## Density of states near the Fermi level and mean nearest-neighbour distance of crystals of space group P-6m2

For 6 crystals of space group P-6m2, PBEsol calculations in VASP yield the density of states near the Fermi level and mean nearest-neighbour distance shown in the table. Unlike the other columns, the mean atomic mass follows from the formula rather than from the calculations. Calculations like these leave open whether every listed crystal can be made, and some exist only on paper.

```
crystal    DOS within 0.2 eV of the Fermi level (states/eV per atom)  mean atomic mass (u)  mean nearest-neighbour distance (Å)
BaPtSn                                                           0.8                 150.4                                 2.95
Be3Ga                                                            0.2                  24.2                                 2.30
Cr4GaTlC2                                                        1.0                  63.3                                 2.16
Hf2Mo2CN3                                                        0.5                  75.4                                 2.22
In2NiSnO6                                                        0.1                  50.3                                 2.00
AlNi4As3                                                         0.5                  60.8                                 2.39
```

At 1.0 states/eV per atom, the density of states near the Fermi level of Cr4GaTlC2 is the highest in the set. In2NiSnO6 has the lowest, 0.1 states/eV per atom. The mean atomic mass and the density of states near the Fermi level mostly increase together across the table. BaPtSn and Cr4GaTlC2 go the other way. BaPtSn has the higher mean atomic mass, 150.4 u against 63.3 u, and still its density of states near the Fermi level is lower, 0.8 states/eV per atom against 1.0 states/eV per atom.